## Lattice parameter a and density for a set of crystals of space group P-6m2 that contain nitrogen

The table lists the lattice parameter a and density of 9 crystals of space group P-6m2 that contain nitrogen, calculated with PBEsol in ABINIT.

```json
[
  {"crystal": "TiW3N4", "a (Å)": 2.8242, "density (g/cm³)": 13.82},
  {"crystal": "Hf2CN", "a (Å)": 3.1734, "density (g/cm³)": 13.41},
  {"crystal": "HfMoN2", "a (Å)": 2.9765, "density (g/cm³)": 11.89},
  {"crystal": "TiMo3N4", "a (Å)": 2.8283, "density (g/cm³)": 8.36},
  {"crystal": "VRuN2", "a (Å)": 2.7678, "density (g/cm³)": 8.28},
  {"crystal": "HfTi3N4", "a (Å)": 2.9715, "density (g/cm³)": 7.97},
  {"crystal": "Zr2CN", "a (Å)": 3.2155, "density (g/cm³)": 7.04},
  {"crystal": "Ti2CN", "a (Å)": 3.5229, "density (g/cm³)": 4.47},
  {"crystal": "Sc5GaN6", "a (Å)": 3.6513, "density (g/cm³)": 4.09}
]
```

The lattice parameter a ranges from 2.7678 Å for VRuN2 to 3.6513 Å for Sc5GaN6. Where the lattice parameter a is larger, the density is usually lower. Hf2CN and VRuN2 run against this tendency: Hf2CN has the larger lattice parameter a (3.1734 Å against 2.7678 Å), yet its density is higher (13.41 g/cm³ against 8.28 g/cm³). Crystals that contain carbon, 3 in number, average a lattice parameter a of 3.3039 Å. The rest average 3.0033 Å.